# Table of minimum direct gaps for crystals that contain germanium

Calculations with LDA in Quantum ESPRESSO 7.5 gave the minimum direct gaps of 8 crystals that contain germanium, which are collected in this table. The crystal structures had been relaxed with PBE+D3(BJ) before these calculations. The mean atomic mass in the table was not a result of the calculations but followed from the formula.

```
crystal           mean atomic mass (u)  minimum direct gap (eV)
LaYGeI2 (R3m)                    110.8                     0.35
GeSnS4 (P2/m)                     53.3                     0.86
ZrHfGe2O8 (Pmm2)                  45.2                     0.99
Ge2CO2 (I-4m2)                    37.9                     1.27
SiGeN2 (R3m)                      32.2                     2.19
GeSiC2 (R3m)                      31.2                     1.19
MgGeO3 (P4mm)                     29.0                     2.35
SiGeN2F2 (Cmmm)                   27.8                     1.70
```

The minimum direct gap ranged from 0.35 eV for LaYGeI2 to 2.35 eV for MgGeO3. In most cases, a higher mean atomic mass went with a smaller minimum direct gap. The tendency did not hold for Ge2CO2 and GeSiC2. Ge2CO2 had a mean atomic mass of 37.9 u and a minimum direct gap of 1.27 eV, while GeSiC2 had 31.2 u and 1.19 eV, so the higher mean atomic mass came with the larger minimum direct gap.